**Calculated volume per atom and shortest interatomic distance across crystals of two elements**

Here we have 15 crystals of two elements. Their volume per atom and shortest interatomic distance were computed with PBEsol, using the unnamed code. The formula alone gives the mean atomic mass, so that column does not depend on the calculations.

<table>
<tr><th>crystal</th><th>structure</th><th>volume per atom (Å³)</th><th>shortest distance (Å)</th><th>mean atomic mass (u)</th></tr>
<tr><td>LiC</td><td>Immm</td><td>11.39</td><td>1.26</td><td>9.48</td></tr>
<tr><td>BeS</td><td>P6_422</td><td>13.10</td><td>2.14</td><td>20.54</td></tr>
<tr><td>Na2S</td><td>antifluorite</td><td>22.90</td><td>2.81</td><td>26.01</td></tr>
<tr><td>FeSi2</td><td>P4/mmm</td><td>12.20</td><td>2.33</td><td>37.34</td></tr>
<tr><td>ZrO2</td><td>fluorite</td><td>10.82</td><td>2.19</td><td>41.07</td></tr>
<tr><td>TeO2</td><td>fluorite</td><td>12.57</td><td>2.31</td><td>53.20</td></tr>
<tr><td>IrO2</td><td>Pa-3</td><td>9.58</td><td>1.99</td><td>74.74</td></tr>
<tr><td>BaO</td><td>rock salt</td><td>20.69</td><td>2.75</td><td>76.66</td></tr>
<tr><td>Cu3Sn</td><td>Pmmn</td><td>13.81</td><td>2.56</td><td>77.34</td></tr>
<tr><td>Nb3Ga</td><td>Pm-3n</td><td>16.78</td><td>2.56</td><td>87.11</td></tr>
<tr><td>ZrRu</td><td>CsCl type</td><td>16.88</td><td>2.80</td><td>96.15</td></tr>
<tr><td>Zr2Ir</td><td>I4/mcm</td><td>19.67</td><td>2.79</td><td>124.89</td></tr>
<tr><td>Bi2Se3</td><td>tetradymite</td><td>26.61</td><td>2.83</td><td>130.97</td></tr>
<tr><td>BaTe</td><td>rock salt</td><td>41.81</td><td>3.47</td><td>132.47</td></tr>
<tr><td>VIr3</td><td>P6_3/mmc</td><td>13.61</td><td>2.66</td><td>156.90</td></tr>
</table>

On the whole, the volume per atom follows the shortest interatomic distance: a crystal with a larger shortest interatomic distance usually has a larger volume per atom. The tendency does not hold for FeSi2 and BeS. The shortest interatomic distance is 2.33 Å for FeSi2 and 2.14 Å for BeS, while the volume per atom is 12.20 Å³ and 13.10 Å³ respectively, so the volume per atom of FeSi2 is smaller. At one end of the volume per atom range we find BaTe with 41.81 Å³, and at the other end IrO2 with 9.58 Å³.